For 14 ruthenium vacancies in crystals that contain ruthenium, I computed the defect formation energy and maximum shift of a host atom with the unnamed plane-wave code at the PBEsol level, and the results are collected in the following table.

```json
[
  {"crystal": "Ru4Si3Ge", "crystal structure": "R3", "defect": "Ru vacancy (next to 1 Ge, 6 Ru and 6 Si), cell of 31 atoms", "defect formation energy (eV)": 1.6, "max. shift of a host atom (Å)": 0.19},
  {"crystal": "Ta4Ru3W", "crystal structure": "I4/mmm", "defect": "Ru vacancy (14-fold site), cell of 31 atoms", "defect formation energy (eV)": 2.0, "max. shift of a host atom (Å)": 0.07},
  {"crystal": "SrRuO3", "crystal structure": "Cmcm", "defect": "Ru vacancy, cell of 29 atoms", "defect formation energy (eV)": 2.6, "max. shift of a host atom (Å)": 0.37},
  {"crystal": "Ga4Ru3", "crystal structure": "C2/m", "defect": "Ru vacancy (10-fold site), cell of 34 atoms", "defect formation energy (eV)": 0.8, "max. shift of a host atom (Å)": 0.78},
  {"crystal": "TiAlRu2", "crystal structure": "P4/mmm", "defect": "Ru vacancy, cell of 31 atoms", "defect formation energy (eV)": 2.4, "max. shift of a host atom (Å)": 0.04},
  {"crystal": "ThRu2Ge2", "crystal structure": "I4/mmm", "defect": "Ru vacancy, cell of 24 atoms", "defect formation energy (eV)": 1.4, "max. shift of a host atom (Å)": 0.24},
  {"crystal": "Co3RuSi4", "crystal structure": "R3", "defect": "Ru vacancy, cell of 31 atoms", "defect formation energy (eV)": 1.5, "max. shift of a host atom (Å)": 0.16},
  {"crystal": "Al3NiRu", "crystal structure": "I4mm", "defect": "Ru vacancy, cell of 24 atoms", "defect formation energy (eV)": 2.1, "max. shift of a host atom (Å)": 0.17},
  {"crystal": "Al3CoRu2", "crystal structure": "Cmmm", "defect": "Ru vacancy, cell of 23 atoms", "defect formation energy (eV)": 1.6, "max. shift of a host atom (Å)": 0.04},
  {"crystal": "Ru7Mo", "crystal structure": "Cmm2", "defect": "Ru vacancy (site 4 of 4), cell of 31 atoms", "defect formation energy (eV)": 3.5, "max. shift of a host atom (Å)": 0.04},
  {"crystal": "Ru", "crystal structure": "hcp", "defect": "Ru vacancy, cell of 35 atoms", "defect formation energy (eV)": 3.1, "max. shift of a host atom (Å)": 0.02},
  {"crystal": "RhRu11", "crystal structure": "Amm2", "defect": "Ru vacancy (site 8 of 8), cell of 35 atoms", "defect formation energy (eV)": 3.2, "max. shift of a host atom (Å)": 0.04},
  {"crystal": "Al7AgPt5Ru2", "crystal structure": "R3m", "defect": "Ru vacancy (site 1 of 2), cell of 44 atoms", "defect formation energy (eV)": 0.7, "max. shift of a host atom (Å)": 0.46},
  {"crystal": "BaRuO3", "crystal structure": "P6_3/mmc", "defect": "Ru vacancy, cell of 39 atoms", "defect formation energy (eV)": 1.8, "max. shift of a host atom (Å)": 0.40}
]
```

Among these crystals, the maximum shift of a host atom reaches its maximum of 0.78 Å for the Ru vacancy in Ga4Ru3 and its minimum of 0.02 Å for the Ru vacancy in Ru. A higher defect formation energy usually goes with a smaller maximum shift of a host atom in this table. Compared with the Ru vacancy in Al3CoRu2, the Ru vacancy in SrRuO3 has a higher defect formation energy, 2.6 eV against 1.6 eV. Its maximum shift of a host atom, however, is larger: 0.37 Å for the Ru vacancy in SrRuO3 and 0.04 Å for the Ru vacancy in Al3CoRu2. The energies listed are those of neutral defects, where atoms are exchanged with the pure elements.